Calculated formation energy, lattice parameter a and elastic constant C44 for crystals of space group F-43m that contain silver

Using SevenNet 0.13.0 with SevenNet-0, we computed the formation energy, lattice parameter a and elastic constant C44 of 11 crystals of space group F-43m that contain silver. The table summarizes the results.

| crystal | formation energy (eV/atom) | a (Å) | C44 (GPa) |
|---|---|---|---|
| AgAu2Bi | 0.075 | 6.9617 | 1.3 |
| GaAg2Pt | −0.183 | 6.4176 | 2.6 |
| Cu2AgSn | 0.112 | 6.3885 | 4.0 |
| AlCoAgRu | 0.195 | 6.1415 | 4.7 |
| MgAg4Sn | −0.048 | 7.8949 | 22.6 |
| AlCuAgRh | −0.266 | 6.1473 | 26.1 |
| InCu4Ag | −0.001 | 7.0234 | 31.7 |
| AlNiAgRu | 0.012 | 6.1048 | 31.8 |
| AlCu2Ag | −0.057 | 6.0646 | 39.6 |
| AlNiCuAg | −0.158 | 6.0114 | 48.7 |
| NiCu2Ag | 0.196 | 5.9432 | 50.8 |

Of all entries, NiCu2Ag has the highest elastic constant C44, at 50.8 GPa, and AgAu2Bi the lowest, at 1.3 GPa. Broadly, a higher elastic constant C44 goes with a smaller lattice parameter a in this set. MgAg4Sn runs against this trend: its elastic constant C44 is higher than that of GaAg2Pt (22.6 GPa against 2.6 GPa), yet its lattice parameter a, at 7.8949 Å, is larger than the 6.4176 Å of GaAg2Pt. Taken as a group, the 3 crystals that contain nickel have a mean elastic constant C44 of 43.8 GPa, while the others have one of 16.6 GPa.